Using PBE as implemented in GPAW, we computed the net spin moments per atom of 15 crystals of four elements, and the table shows them side by side. The structures themselves come from an earlier relaxation with PBE+D3(BJ). The mean atomic mass column is read off the formula, not computed in the runs.

| crystal | structure | mean atomic mass (u) | net moment per atom (μB) |
|---|---|---|---|
| ReW3Se2S6 | P3m1 | 90.67 | 0.000 |
| ZnFeAsCl | Cm | 57.90 | 0.000 |
| Ta2Mo2Te3Se5 | P3m1 | 110.95 | 0.000 |
| ReMoTeS3 | P3m1 | 84.32 | 0.000 |
| ReWTe2S2 | Pm | 114.89 | 0.000 |
| ZrTiBr3Cl3 | P31m | 60.64 | 0.043 |
| NbVW2S8 | P3m1 | 64.00 | 0.057 |
| VWMo2S8 | P3m1 | 56.93 | 0.059 |
| VW3Te2Se6 | P3m1 | 110.96 | 0.070 |
| Hf2VSnSe8 | P-3m1 | 96.53 | 0.094 |
| VInSe2S2 | P-6m2 | 64.64 | 0.102 |
| VSn2Se4S2 | C2/m | 74.26 | 0.121 |
| Pt3ReSe2S6 | P2/m | 93.48 | 0.122 |
| VSbAs2I2 | P-6m2 | 96.06 | 0.162 |
| MnPbI2Cl2 | P2/m | 97.81 | 0.833 |

Set against each other, the net spin moments per atom and mean atomic masses of these crystals scatter without a clear pattern.